## Table of mean nearest-neighbour distance, density and lattice parameter c for crystals of the NiAs type

This table gives the mean nearest-neighbour distance, density and lattice parameter c of 14 crystals of the NiAs type as calculated with r2SCAN+SOC in the unnamed code. Mean atomic masses were worked out from the formulas and do not depend on the method of calculation.

| crystal | mean nearest-neighbour distance (Å) | density (g/cm³) | c (Å) | mean atomic mass (u) |
|---|---|---|---|---|
| CuSn | 2.5996 | 8.152 | 5.0034 | 91.1 |
| NiBi | 2.6699 | 11.528 | 5.2475 | 133.8 |
| CoTe | 2.5995 | 8.976 | 5.3363 | 93.3 |
| NbPt | 2.6807 | 12.629 | 5.3411 | 144.0 |
| NbRh | 2.6255 | 9.145 | 5.3917 | 97.9 |
| AuSi | 2.6216 | 10.528 | 5.4399 | 112.5 |
| MoN | 2.1699 | 9.084 | 5.5259 | 55.0 |
| AuBi | 2.8956 | 13.079 | 5.5596 | 203.0 |
| AuSn | 2.8268 | 11.503 | 5.5667 | 157.8 |
| IrPb | 2.7822 | 15.775 | 5.5937 | 199.7 |
| AuPb | 2.8922 | 13.337 | 5.6122 | 202.1 |
| SrO | 2.5696 | 5.087 | 6.2085 | 51.8 |
| BaO | 2.7413 | 6.199 | 6.6159 | 76.7 |
| NbS | 2.5244 | 6.647 | 6.6316 | 62.5 |

Sorting by density does not put the lattice parameter c values into any recognisable order. Of all crystals in the table, NbS has the largest lattice parameter c, at 6.6316 Å, and CuSn the smallest, at 5.0034 Å.